## Crystals that contain tin: Young's modulus and mean nearest-neighbour distance

We calculated the Young's modulus and mean nearest-neighbour distance of 13 crystals that contain tin with PET-OMat-S. The calculations were run in UPET 0.3.1. The results are in the table.

```
crystal       structure  Young's modulus (GPa)  mean nearest-neighbour distance (Å)
Si2GeSn5          I-42m                  70.09                               2.6858
CoCuSn2          Pmn2_1                  84.19                               2.6054
CoAu3Sn4           P2/m                  61.02                               2.6769
Mg3Sn2PbSe6        C2/m                  70.86                               2.8465
CsRbSnI6          F-43m                  10.41                               3.2036
MgNi2Sn         Heusler                 122.36                               2.6696
SiGeSn4N8            Pm                 107.34                               1.9067
SnC4                R3m                 172.53                               1.7952
Nb6SnPb            Pm-3                  46.37                               2.7225
Cu2AgSn            Ama2                  37.89                               2.6808
SiSnPb               Cm                  51.80                               2.5811
Sn4TeSe2S          C2/m                  49.39                               3.0090
Sr4Sn2BiSbP4       I4mm                  52.39                               2.6905
```

The Young's modulus and the mean nearest-neighbour distance tend to move in opposite directions. A crystal with a higher Young's modulus usually has a smaller mean nearest-neighbour distance. Mg3Sn2PbSe6 and Cu2AgSn go against this trend. The Young's modulus of Mg3Sn2PbSe6 is higher (70.86 GPa against 37.89 GPa). But its mean nearest-neighbour distance is larger (2.8465 Å against 2.6808 Å). The highest Young's modulus belongs to SnC4, with 172.53 GPa. The lowest Young's modulus belongs to CsRbSnI6, with 10.41 GPa.